Here I report calculated effective electron mass, minimum optical phonon frequency, density and maximum zone-centre phonon frequency without LO shift for 7 crystals that contain nitrogen. All values come from PBEsol calculations carried out in VASP.

| crystal | structure | electron mass (mₑ) | min. optical phonon at Γ (cm⁻¹) | density (g/cm³) | max. phonon at Γ, no LO shift (cm⁻¹) |
|---|---|---|---|---|---|
| LuCuBrN | P3m1 | 0.330 | -44.3 | 7.8 | 614.72 |
| YAl2InN4 | P3m1 | 0.214 | 52.3 | 4.8 | 770.76 |
| Si5CN8 | F-43m | 0.468 | 291.2 | 4.0 | 1049.02 |
| KYMgN2 | P-4m2 | 0.320 | 44.4 | 2.8 | 510.19 |
| Au4BrN | P-43m | 0.479 | 21.1 | 11.1 | 657.89 |
| NaLi3H8N4 | C2 | 0.519 | -57.3 | 1.3 | 3381.01 |
| Al4GaAs3N2 | I-4m2 | 0.154 | 64.7 | 4.2 | 512.52 |

The maximum zone-centre phonon frequency without LO shift does not follow the density in any clear way here.

In the phonon frequencies I list in this table, a negative value stands for an imaginary frequency, which indicates that the structure is not stable in this form.